Mean nearest-neighbour distance and surface energy across films with (11-20) faces

The table below lists mean nearest-neighbour distance and surface energy for 14 films with (11-20) faces. All values were calculated with PET-OMat-S+D3(BJ) in UPET.

| crystal | crystal structure | film | mean nearest-neighbour distance (Å) | surface energy (J/m²) |
|---|---|---|---|---|
| BeO(11-20) | wurtzite | 4.0 Å | 1.57 | 2.0 |
| SrSb2O6(11-20) | P-31m | 8.1 Å | 2.02 | 1.4 |
| ZrRuN2(11-20) | R-3m | 5.0 Å | 2.12 | 3.3 |
| Al2Ga2InP5(11-20) | R3m | 3.9 Å | 2.33 | 0.8 |
| Al3In2AsP4(11-20) | R3m | 4.0 Å | 2.36 | 0.8 |
| Zn5Te3S2(11-20) | R3m | 6.1 Å | 2.42 | 0.4 |
| AlAs(11-20) | wurtzite | 10.0 Å | 2.44 | 0.9 |
| Zn2TeSe(11-20) | R3m | 8.3 Å | 2.47 | 0.4 |
| La2ZnP2Te(11-20) | P-6m2 | 4.6 Å | 2.54 | 0.7 |
| AlGa2Sb3(11-20) | P3m1 | 4.4 Å | 2.63 | 0.6 |
| AlIn4Sb3As2(11-20) | R3m | 9.0 Å | 2.68 | 0.6 |
| Cd5Te4Se(11-20) | R3m | 6.8 Å | 2.75 | 0.4 |
| InSb(11-20) | wurtzite | 4.7 Å | 2.82 | 0.5 |
| NaSbTe2(11-20) | R-3m | 10.9 Å | 2.99 | 0.6 |

NaSbTe2(11-20) has the largest mean nearest-neighbour distance in the table, at 2.99 Å. BeO(11-20) has the smallest, at 1.57 Å. Mean nearest-neighbour distance and surface energy mostly move in opposite directions. Where the mean nearest-neighbour distance is larger, the surface energy is usually lower. AlGa2Sb3(11-20) is one case that doesn't fit. Its mean nearest-neighbour distance of 2.63 Å is larger than the 2.42 Å of Zn5Te3S2(11-20). Its surface energy of 0.6 J/m² is higher than the 0.4 J/m² of Zn5Te3S2(11-20).